For 11 crystals that contain aluminium we calculated the electronic permittivity and Debye temperature with PBEsol in the unnamed plane-wave code, and the results are gathered in the table below.

| crystal | electronic relative permittivity | elastic Debye temperature (K) |
|---|---|---|
| ScZn2Al2InO8 (C2/m) | 4.09 | 594.72 |
| Al3GaIn2N6 (P1) | 5.76 | 601.40 |
| Al2Ga2InN5 (Imm2) | 5.88 | 610.57 |
| ScAlN2 (P3m1) | 5.93 | 629.50 |
| Al4InN5 (R-3m) | 6.03 | 909.35 |
| Al2GaAg3O6 (C2/m) | 6.12 | 443.59 |
| Mg2AlCuSe4 (I-42m) | 6.32 | 258.23 |
| AlGaS3 (R-3) | 9.00 | 427.97 |
| Al5GaAs3P3 (P3m1) | 9.35 | 427.64 |
| AlGa4P5 (I-4m2) | 10.13 | 447.05 |
| Al5InAs6 (C222) | 10.17 | 347.00 |

The Debye temperature ranges from 258.23 K for Mg2AlCuSe4 up to 909.35 K for Al4InN5. There is a general tendency for the electronic permittivity to be lower in crystals whose Debye temperature is higher, with some exceptions. The tendency does not hold for Al4InN5 and ScZn2Al2InO8. Although the Debye temperature of Al4InN5 is higher (909.35 K against 594.72 K), its electronic permittivity is higher than that of ScZn2Al2InO8 (6.03 against 4.09). Calculations of this kind do not tell us whether all of these crystals can actually be made, and some of them exist only on paper.